## Silicon-doped crystals: calculated distance to the site's neighbours and change in volume per atom

For 12 silicon-doped crystals, the distance to the site's neighbours and change in volume per atom were computed with CHGNet 0.3.0. The program used was the chgnet package. The table summarises the results.

| crystal | crystal structure | defect | mean distance to neighbours (Å) | change in volume (%) |
|---|---|---|---|---|
| HfSn3O8 | C222 | Si-doped, cell of 48 atoms | 1.87 | -2.67 |
| GaIn3O6 | R3 | Si-doped, cell of 40 atoms | 1.85 | -1.12 |
| GaP | zinc blende | Si-doped, cell of 32 atoms | 2.27 | -0.79 |
| Al3Ga2As5 | R3m | Si-doped, cell of 30 atoms | 2.38 | -0.73 |
| GaInAsP | R3m | Si-doped, cell of 28 atoms | 2.34 | -0.33 |
| ZnGeP2 | I-42d | Si-doped, cell of 32 atoms | 2.40 | -0.10 |
| AlP | zinc blende | Si-doped, cell of 32 atoms | 2.48 | 0.83 |
| Al3SbAsP | P3m1 | Si-doped, cell of 24 atoms | 2.49 | 1.30 |
| B2Te5 | I4/m | Si-doped, cell of 28 atoms | 2.58 | 2.67 |
| B2SbAs | R3m | Si-doped, cell of 32 atoms | 2.45 | 3.16 |
| SrO | rock salt | Si-doped, cell of 32 atoms | 2.91 | 5.79 |
| InN | rock salt | Si-doped, cell of 32 atoms | 2.59 | 6.46 |

The table suggests a connection between distance to the site's neighbours and change in volume per atom. Crystals with a larger distance to the site's neighbours usually show a larger change in volume per atom as well. Not every crystal fits this picture. For Si-doped Al3SbAsP the distance to the site's neighbours is 2.49 Å, which is larger than the 2.45 Å of Si-doped B2SbAs, but for Si-doped B2SbAs the change in volume per atom is 3.16 %, and that of Si-doped Al3SbAsP, 1.30 %, is smaller. The change in volume per atom ranges from -2.67 % for Si-doped HfSn3O8 to 6.46 % for Si-doped InN.